### Poisson's ratio, elastic constant C44 and volume per atom of crystals of space group P6/mmm

The table lists Poisson's ratio, elastic constant C44 and volume per atom for 18 crystals of space group P6/mmm. All values were calculated with PET-OMat-S in UPET.

| crystal | Poisson's ratio | C44 (GPa) | volume per atom (Å³) |
|---|---|---|---|
| LiCu2 | 0.3990 | 3 | 12.66 |
| ThCu2 | 0.3773 | 22 | 19.37 |
| BaTiGa4 | 0.2886 | 38 | 22.19 |
| YSi2 | 0.4277 | 41 | 19.14 |
| LaCu3Pt2 | 0.3343 | 48 | 17.16 |
| CaMnCo10 | 0.3248 | 49 | 13.17 |
| CaZrCo10 | 0.3903 | 50 | 13.39 |
| LuCo5 | 0.3127 | 51 | 13.36 |
| Al2Mo | 0.2921 | 53 | 15.20 |
| YMn2Al3 | 0.2698 | 58 | 17.31 |
| ZrCo3P2 | 0.3275 | 58 | 12.49 |
| HfMn6Ge2Sn4 | 0.2042 | 58 | 16.14 |
| GdCo3Ni2 | 0.3091 | 59 | 13.80 |
| ThV2H2 | 0.2859 | 78 | 12.99 |
| WB2 | 0.3131 | 108 | 8.92 |
| TiFe6Si6 | 0.2841 | 114 | 12.05 |
| DyLuIr6B4 | 0.2976 | 127 | 13.45 |
| VB2 | 0.1701 | 211 | 7.86 |

On the whole, elastic constant C44 runs against Poisson's ratio: where the Poisson's ratio is higher, the elastic constant C44 tends to be lower. The trend does not hold for ZrCo3P2 and BaTiGa4. Although the Poisson's ratio of ZrCo3P2 is higher (0.3275 versus 0.2886), its elastic constant C44 is higher (58 GPa versus 38 GPa). Of all entries, YSi2 has the highest Poisson's ratio (0.4277) and VB2 the lowest (0.1701).